## Calculated mean nearest-neighbour distance and density of crystals that contain antimony

This table holds calculated values of the mean nearest-neighbour distance and density for 11 crystals that contain antimony, obtained with PBE+D3(BJ) in CP2K. The mean atomic mass is given by the formula and is not a calculated result.

```
crystal           mean atomic mass (u)  mean nearest-neighbour distance (Å)  density (g/cm³)
Ga2SbAs (R3m)                    84.03                               2.5180            5.349
GaBSbAs (Pmm2)                   69.30                               2.2941            5.575
Ga2SbN (P-4m2)                   68.80                               2.2110            5.950
Bi2Sb2Te5S (Pm)                 133.15                               2.9752            7.007
Al5Sb4As (R3m)                   69.69                               2.6021            4.144
In3Sb2As (P3m1)                 110.48                               2.7462            5.535
Ga2SbP (R3m)                     73.05                               2.4417            4.938
Zn2CdSb2 (P-3m1)                 97.34                               2.7992            6.794
AlIn2Sb3 (P3m1)                 103.65                               2.7501            5.182
In4Bi3Sb (I4mm)                 151.00                               3.0930            8.535
In2BiSb (R3m)                   140.09                               2.8674            6.292
```

In4Bi3Sb has the largest mean nearest-neighbour distance in the table, 3.0930 Å, and Ga2SbN has the smallest, 2.2110 Å. In most cases, a crystal with a higher mean atomic mass also has a larger mean nearest-neighbour distance. An exception is In3Sb2As: its mean atomic mass of 110.48 u is higher than that of Zn2CdSb2 (97.34 u), while its mean nearest-neighbour distance of 2.7462 Å is smaller than that of Zn2CdSb2 (2.7992 Å).